Calculated band gaps of crystals of two elements

Calculations with LDA in FLEUR MaX-R8.1 were carried out for 16 crystals of two elements. The table gives the resulting band gaps. The atomic positions and cell parameters were fixed at the result of a preceding relaxation with HSE06. The mean atomic mass is obtained from the composition and does not depend on the calculations. As is usual for LDA, the calculated band gaps are expected to fall below measured values.

\begin{tabular}{lrrr}
\hline
crystal & structure & mean atomic mass (u) & band gap (eV) \\
\hline
HgTe & P3\_221 & 164 & 0.71 \\
PbSe & rock salt & 143 & 0.26 \\
TlCl & rock salt & 120 & 2.28 \\
GeTe & R3m & 100 & 0.48 \\
ZnTe & wurtzite & 96 & 0.95 \\
GaSb & zinc blende & 96 & 0.00 \\
SnS & Cmcm & 75 & 0.26 \\
CdS & zinc blende & 72 & 0.80 \\
SrO & CsCl type & 52 & 2.66 \\
GaP & zinc blende & 50 & 1.45 \\
SnO2 & Fd-3m & 50 & 1.91 \\
ZrO2 & P2\_1/c & 41 & 3.60 \\
Nb2O5 & C2/m & 38 & 2.33 \\
CaO & rock salt & 28 & 3.48 \\
MgO & wurtzite & 20 & 3.44 \\
Li2O & Pnma & 10 & 5.79 \\
\hline
\end{tabular}

As a rule, the crystals whose mean atomic mass is higher are those whose band gap is smaller. The tendency is not without exceptions. Not every pair follows the trend, however. HgTe has a higher mean atomic mass than GaSb, with 164 u compared with 96 u, but its band gap of 0.71 eV is larger than the 0.00 eV of GaSb.

Averaged over the 7 crystals that contain oxygen, the band gap is 3.32 eV. For the others, the average is 0.80 eV. At the two ends of the range in band gap are GaSb, with 0.00 eV, and Li2O, with 5.79 eV.